Density of states near the Fermi level, distance to the site's neighbours and change in volume per atom across point defects in crystals that contain hafnium

This table covers 14 point defects in crystals that contain hafnium. It shows density of states near the Fermi level, distance to the site's neighbours and change in volume per atom. These were computed with r2SCAN, using VASP.

| crystal | crystal structure | defect | DOS within 0.4 eV of the Fermi level (states/eV per atom) | mean distance to neighbours (Å) | change in volume (%) |
|---|---|---|---|---|---|
| Hf4CN3 | Pm-3m | Sn-doped, cell of 32 atoms | 0.275 | 2.3847 | 2.12 |
| HfIrRu2O8 | Immm | As-doped, cell of 24 atoms | 0.509 | 2.3550 | 6.10 |
| Hf2SiAs3 | P-4m2 | 25% Zr | 0.283 | 2.8130 | 0.83 |
| YZrHf2 | Pmm2 | 25% W | 1.090 | 3.1861 | -4.11 |
| HfNb2Mo3N6 | P-6m2 | 16.7% C | 0.381 | 2.1808 | 0.31 |
| ZrHf3N4 | Pmmm | 25% C | 0.268 | 2.2683 | 2.13 |
| Hf6C5 | C2/m | B-doped, cell of 33 atoms | 0.208 | 2.3343 | 0.74 |
| Hf2TiCN2 | P3m1 | Ge-doped, cell of 24 atoms | 0.285 | 2.4305 | 5.20 |
| Hf6NiSb2 | P-62m | 25% Bi | 0.565 | 3.0105 | 1.02 |
| Zr2HfN3 | P-3m1 | Ta-doped, cell of 24 atoms | 0.334 | 2.2552 | -1.12 |
| HfTi2CN2 | P-3m1 | Zr-doped, cell of 24 atoms | 0.314 | 2.2602 | 2.33 |
| Hf2CN | P4/mmm | O-doped, cell of 32 atoms | 0.214 | 2.3584 | 0.09 |
| HfTa2C3 | Immm | 6.67% B | 0.257 | 2.2773 | 0.60 |
| HfNbCN | R3m | B-doped, cell of 28 atoms | 0.294 | 2.2687 | 1.05 |

In this table, change in volume per atom and density of states near the Fermi level show no clear relation. Group the crystals. 3 of them contain zirconium, with a mean change in volume per atom of -1.03 %. The others give a mean of 1.85 %. The change in volume per atom ranges from -4.11 % for YZrHf2 with 25% W to 6.10 % for As-doped HfIrRu2O8.